## Calculated density, volume per atom and minimum direct gap for crystals that contain hydrogen

This table contains 11 crystals that contain hydrogen with their density, volume per atom and minimum direct gap, calculated with MS2 in GPAW. Mean atomic masses are obtained from the formulas and are independent of the calculations.

```
crystal          density (g/cm³)  volume per atom (Å³)  mean atomic mass (u)  minimum direct gap (eV)
BaGaGeH (P3m1)             5.518                  21.1                  70.2                     0.33
SrGaGeH (P3m1)             5.013                  19.1                  57.7                     0.74
BaAlGeH (P3m1)             4.628                  21.3                  59.5                     1.32
SrAlGeH (P3m1)             4.033                  19.4                  47.1                     1.43
GaHF2 (P4/mmm)             3.565                  12.7                  27.2                     2.10
LaH2F (P6/mmm)             3.801                  17.5                  40.0                     2.89
RbH (rock salt)            2.645                  27.1                  43.2                     3.46
RbH (P6_3/mmc)             2.197                  32.7                  43.2                     3.78
ScHF2 (P4/mmm)             2.201                  15.8                  21.0                     3.81
Li3AlH6 (R-3)              1.050                   8.5                   5.4                     4.43
MgH2 (rutile)              1.464                  10.0                   8.8                     5.21
```

- Density ranges from 1.050 g/cm³ for Li3AlH6 to 5.518 g/cm³ for BaGaGeH.
- Minimum direct gap and density tend to move in opposite directions across the table.
- One exception: minimum direct gap is 2.89 eV for LaH2F and 2.10 eV for GaHF2, while density is 3.801 g/cm³ for LaH2F and 3.565 g/cm³ for GaHF2, so the density of LaH2F is higher despite its larger minimum direct gap.
- The 4 crystals that contain germanium have a mean density of 4.798 g/cm³. For the others, the mean is 2.418 g/cm³.